# Crystals that contain titanium and their volume per atom and density

Each of the 9 crystals that contain titanium below appears with its volume per atom and density, computed with SevenNet-l3i5 in SevenNet 0.13.0. Some of these crystals exist only on paper, and calculations like these cannot tell which of them can be made.

| crystal | volume per atom (Å³) | density (g/cm³) |
|---|---|---|
| ZrTi3N4 (R-3m) | 10.240 | 5.896 |
| Ba3ZrTi2Se9 (P4mm) | 27.714 | 5.231 |
| Ti6P5C (P2/m) | 14.553 | 4.318 |
| BaTi2PbO6 (P4/mmm) | 12.831 | 6.940 |
| TiCo4Mo (F-43m) | 12.235 | 8.585 |
| Ba2ZrTiO6 (P4/mmm) | 14.253 | 5.939 |
| TiSiO4 (P6_3mc) | 20.988 | 1.845 |
| ZrTiO4 (P-4m2) | 10.935 | 5.140 |
| TiTaNb2Cu4 (P4mm) | 15.044 | 9.228 |

In this set of crystals, the density does not follow the volume per atom in any clear way. Dividing the mean atomic mass in u by the volume per atom in Å³ and multiplying by 1.6605 yields the density in g/cm³.